## Computed elastic constant C33, bulk modulus and mean nearest-neighbour distance of selected crystals of four elements

We computed the elastic constant C33, bulk modulus and mean nearest-neighbour distance of 18 crystals of four elements with PET-OMat-S in UPET. The values are listed below. No calculation is needed for the mean atomic mass, which follows from the formula.

\begin{tabular}{lrrrrr}
\hline
crystal & structure & C33 (GPa) & bulk modulus (GPa) & mean nearest-neighbour distance (Å) & mean atomic mass (u) \\
\hline
Mg2Cd2HgTe5 & P3m1 & 56.6 & 33.20 & 2.85 & 111 \\
Ta4AlGeC2 & P-6m2 & 320.7 & 195.28 & 2.34 & 106 \\
AlGa2In3Sb6 & P3m1 & 82.7 & 39.70 & 2.75 & 103 \\
Ge2SnTe2Se & P3m1 & 30.6 & 29.50 & 2.85 & 100 \\
Hf3Co3SiGe2 & P-62m & 277.8 & 169.21 & 2.52 & 98 \\
MnFe4CoPt2 & P-6m2 & 369.2 & 214.30 & 2.53 & 91 \\
Al6Co2NiIr3 & P-3m1 & 349.4 & 192.97 & 2.55 & 76 \\
VMn4Cr2W & R-3m & 356.8 & 219.37 & 2.44 & 70 \\
TiAl2Co4W & P4/mmm & 244.9 & 186.34 & 2.54 & 65 \\
Hf2TiVN4 & I4/mmm & 528.5 & 241.33 & 2.19 & 64 \\
Ba2TaFeO6 & P4/mmm & 194.1 & 142.44 & 2.17 & 61 \\
AlGaIn2P4 & P3m1 & 140.4 & 66.94 & 2.45 & 56 \\
Ba2LaVO6 & I4/m & 233.1 & 122.65 & 2.15 & 56 \\
TaV2SiC2 & P3m1 & 369.3 & 219.39 & 2.17 & 56 \\
ScFe2BiO6 & R3 & 177.7 & 137.34 & 2.04 & 46 \\
LaAlFe2O6 & R3 & 235.6 & 155.46 & 2.01 & 37 \\
Ti4AlSiC2 & P-6m2 & 323.1 & 147.85 & 2.28 & 34 \\
AlB2PN2 & P3m1 & 608.0 & 194.80 & 1.66 & 18 \\
\hline
\end{tabular}

Looking down the table, one sees that the bulk modulus mostly follows the elastic constant C33: crystals with a higher elastic constant C33 usually have a higher bulk modulus. A comparison of Ti4AlSiC2 with TiAl2Co4W runs against this tendency: Ti4AlSiC2 has a higher elastic constant C33 (323.1 GPa against 244.9 GPa), and yet its bulk modulus, 147.85 GPa, is lower than the 186.34 GPa of TiAl2Co4W. If the table is split into the 4 crystals that contain vanadium and the others, the mean bulk modulus is 200.69 GPa for the first group and 136.09 GPa for the second. Among the crystals in the table, Hf2TiVN4 has the highest bulk modulus (241.33 GPa) and Ge2SnTe2Se has the lowest bulk modulus (29.50 GPa).